This exercise uses 7 crystals that contain terbium. Their formation energy and volume per atom come from calculations with PBE in VASP 6.6.1.

| crystal | structure | formation energy (eV/atom) | volume per atom (Å³) |
|---|---|---|---|
| Tb3VCd5 | R-3 | -0.139 | 24.3 |
| Tb2Zn8Fe | P4/mmm | -0.117 | 18.7 |
| TbMn4Al8 | I4/mmm | -0.347 | 15.1 |
| TbFe4Si2 | Pmn2_1 | -0.460 | 13.6 |
| SmTbNi17 | R3m | -0.187 | 12.6 |
| TbNi4Pb6 | I-42m | -0.013 | 22.0 |
| TbGaNi4 | P6/mmm | -0.448 | 14.3 |

As a rule, the volume per atom is larger in the crystals whose formation energy is higher. The rule is not strict. The trend has exceptions. One is SmTbNi17. Its formation energy is -0.187 eV/atom, above the -0.448 eV/atom of TbGaNi4. But its volume per atom, 12.6 Å³, is smaller than the 14.3 Å³ of TbGaNi4. Of all the crystals, TbNi4Pb6 has the highest formation energy. It is -0.013 eV/atom. At the other end stands TbFe4Si2, with -0.460 eV/atom.